**Crystals of four elements compared by formation energy, net spin moment per atom and volume per atom**

The table below lists the formation energy, net spin moment per atom and volume per atom of 9 crystals of four elements, all calculated with PBE+U in VASP 6.6.1. Not all of these crystals need be possible to make. The calculations do not settle that question, and some entries exist only on paper.

| crystal | structure | formation energy (eV/atom) | net moment per atom (μB) | volume per atom (Å³) |
|---|---|---|---|---|
| CaVB2O6 | P-1 | −2.92 | 0.100 | 10.7 |
| VB2O4F | P3_2 | −2.75 | 0.250 | 8.7 |
| Rb2CoSi2O6 | C222_1 | −2.64 | 0.273 | 15.9 |
| V2FeO3F6 | C2 | −2.58 | 0.333 | 13.3 |
| Ba3VRh2O9 | P6_3/mmc | −2.38 | 0.058 | 13.4 |
| RbVCoO4 | Pna2_1 | −2.14 | 0.000 | 18.1 |
| Li2MnSnO4 | Imma | −2.13 | 0.000 | 10.8 |
| KMnAsO4 | Pna2_1 | −2.04 | 0.000 | 17.2 |
| VPt3O4F3 | R3 | −1.27 | 0.000 | 16.7 |

Among the crystals that contain fluorine, 3 in number, the net spin moment per atom averages 0.194 μB. The other crystals average 0.072 μB. Crystals with a higher formation energy mostly have a smaller net spin moment per atom, although this is a tendency rather than a strict rule. V2FeO3F6 and CaVB2O6 go against this. The formation energy is higher for V2FeO3F6 (−2.58 eV/atom) than for CaVB2O6 (−2.92 eV/atom), whereas the net spin moment per atom of V2FeO3F6, 0.333 μB, is larger than that of CaVB2O6, 0.100 μB.